**Data set of sheets that contain selenium with mean nearest-neighbour distance and ionisation energy**

With r2SCAN in GPAW, the mean nearest-neighbour distance and ionisation energy were calculated for 13 sheets that contain selenium. The table collects the results.

```
crystal    mean nearest-neighbour distance (Å)  ionisation energy (eV)
TiSeS                                   2.4652                    6.70
ZrSnSe3S                                2.6057                    6.26
Ga2InSe2S                               2.4368                    6.13
GeAsSe                                  2.3941                    5.93
Ga3TeSeS                                2.4364                    5.90
Pt2SnSe6                                2.5320                    5.76
ZrSe3                                   2.5401                    5.67
Bi2Te2Se                                3.0574                    5.66
TiSe2                                   2.5556                    5.60
GeBiSbSe4                               2.7897                    5.55
Sn3Te2Se4                               2.7538                    5.52
CdSnTeSe                                2.6925                    4.67
Pb4Se3S                                 2.7542                    4.58
```

Sorting by mean nearest-neighbour distance brings out a trend: the ionisation energy is mostly lower where the mean nearest-neighbour distance is larger, even if not in every case. Not every pair follows this. Bi2Te2Se has a larger mean nearest-neighbour distance than CdSnTeSe, 3.0574 Å against 2.6925 Å, yet its ionisation energy is higher: 5.66 eV against 4.67 eV. In the comparison of TiSeS with GeAsSe, the tendency breaks down as well. The mean nearest-neighbour distance is larger for TiSeS (2.4652 Å) than for GeAsSe (2.3941 Å), but the ionisation energy of TiSeS, 6.70 eV, is higher than the 5.93 eV found for GeAsSe. The largest mean nearest-neighbour distance in the table belongs to Bi2Te2Se, at 3.0574 Å, and the smallest to GeAsSe, at 2.3941 Å.